Crystals that contain silicon: calculated mean nearest-neighbour distance and formation energy

We calculated the mean nearest-neighbour distance and formation energy of 11 crystals that contain silicon with PET-OMat-S in UPET. The results are collected in the table below.

| crystal | mean nearest-neighbour distance (Å) | formation energy (eV/atom) |
|---|---|---|
| V2NiPdSi2 (R3m) | 2.393 | −0.037 |
| CdAg2SiTe4 (Ama2) | 2.671 | −0.102 |
| RuSi2 (I4/mmm) | 2.500 | −0.200 |
| Ti2MoSi5Ge (Cm) | 2.636 | −0.385 |
| Ni4SiGe (Pmn2_1) | 2.343 | −0.419 |
| CoPt2Si6 (Immm) | 2.371 | −0.450 |
| PtSi (P4/nmm) | 2.429 | −0.594 |
| Co3RuSi4 (R3) | 2.319 | −0.597 |
| ZrHf4Ta5Si6 (P3) | 2.661 | −0.613 |
| YRhRu2Si2 (Cmmm) | 2.541 | −0.777 |
| YRu2Si2 (I4/mmm) | 2.536 | −0.899 |

The mean nearest-neighbour distance does not follow the formation energy in any clear way for these crystals. Of all crystals in the table, CdAg2SiTe4 has the largest mean nearest-neighbour distance and Co3RuSi4 the smallest.